For each of 13 crystals of three elements, the table gives minimum direct gap, elastic constant C13 and shear modulus. These are PBEsol results obtained with VASP.

| crystal | structure | minimum direct gap (eV) | C13 (GPa) | shear modulus (GPa) |
|---|---|---|---|---|
| GaIn2P3 | P3m1 | 0.53 | 39 | 36.61 |
| Sc5AlN6 | P31m | 0.58 | 105 | 70.04 |
| SrZrO2 | R3m | 0.67 | 25 | 35.19 |
| ZnIn2Te4 | I-4 | 0.85 | 21 | 16.57 |
| CdSnO2 | I4mm | 0.88 | 54 | 21.37 |
| Al2CO | P-4m2 | 1.25 | 124 | 92.08 |
| YInN2 | I4_1/amd | 1.41 | 124 | 97.72 |
| NaMgP | P4/nmm | 1.62 | 23 | 23.51 |
| BaAl2Te4 | I422 | 1.65 | 16 | 15.92 |
| LiYSe2 | R-3m | 2.56 | 23 | 28.24 |
| Al2InN3 | I4/mmm | 3.09 | 153 | 147.11 |
| ZnSiO3 | R32 | 3.58 | 119 | 87.36 |
| SrCa3O4 | R-3m | 3.61 | 65 | 73.69 |

The table shows a tendency toward a higher shear modulus in crystals with a higher elastic constant C13. The tendency does not hold for CdSnO2 and SrZrO2. Although the elastic constant C13 of CdSnO2 (54 GPa) is higher than that of SrZrO2 (25 GPa), its shear modulus (21.37 GPa) is lower than that of SrZrO2 (35.19 GPa).